Band gap and effective hole mass across crystals that contain tin

The table lists the band gap and effective hole mass of 6 crystals that contain tin, calculated with WC in GPAW 26.7.0. All crystal structures had been relaxed with another method, PBEsol, before these runs.

```
crystal           band gap (eV)  hole mass (mₑ)
Si3Ge5Sn2 (C2)             0.47            0.08
Ge3SnSe8 (P-4)             1.32            0.37
Si2SnPbO8 (Imm2)           1.04            1.51
SiGeSn2O8 (Pmmm)           1.03            1.69
HfTiSn2O8 (C2/m)           2.02            1.70
MgZnSn2O6 (R3)             1.94            2.03
```

At 2.02 eV, the band gap of HfTiSn2O8 is the largest in the table. At 0.47 eV, that of Si3Ge5Sn2 is the smallest. In most cases, a crystal with a larger effective hole mass also has a larger band gap.

SiGeSn2O8 goes against this: its effective hole mass is larger than that of Ge3SnSe8 (1.69 mₑ against 0.37 mₑ), yet its band gap is smaller (1.03 eV against 1.32 eV). With 1.69 mₑ and 1.70 mₑ, SiGeSn2O8 and HfTiSn2O8 are close in effective hole mass, while their band gap is clearly apart (1.03 eV and 2.02 eV). The 3 crystals that contain silicon have a mean band gap of 0.85 eV, the others one of 1.76 eV. Calculations like these leave open whether all the crystals can be made. Some of them exist only on paper.